### Bulk modulus, Young's modulus and transverse speed of sound in a set of crystals that contain ruthenium

The values in the following table are bulk modulus, Young's modulus and transverse speed of sound for 7 crystals that contain ruthenium, all computed with PET-MAD-S 1.6 in UPET.

```
crystal   structure  bulk modulus (GPa)  Young's modulus (GPa)  transverse speed of sound (km/s)
Ta4Ru3Os         C2                 210                 246.50                               2.4
RuGe          P2_13                 151                 173.90                               2.6
Al4CoRu3      Im-3m                 205                 304.10                               4.0
TiRuCN           Cm                 223                 273.26                               3.8
Al4Co3Ru      Im-3m                 189                 337.88                               4.6
Sc3Ru2       P6_3/m                 103                  80.07                               2.3
RuMoN2         Pnnm                 291                 330.50                               3.6
```

The highest Young's modulus in the table belongs to Al4Co3Ru (337.88 GPa), the lowest to Sc3Ru2 (80.07 GPa). Crystals with a higher transverse speed of sound tend to have a higher Young's modulus as well, though not in every case. The tendency does not hold for RuGe and Ta4Ru3Os. Although RuGe has the higher transverse speed of sound, 2.6 km/s compared with 2.4 km/s, its Young's modulus of 173.90 GPa is lower than the 246.50 GPa of Ta4Ru3Os.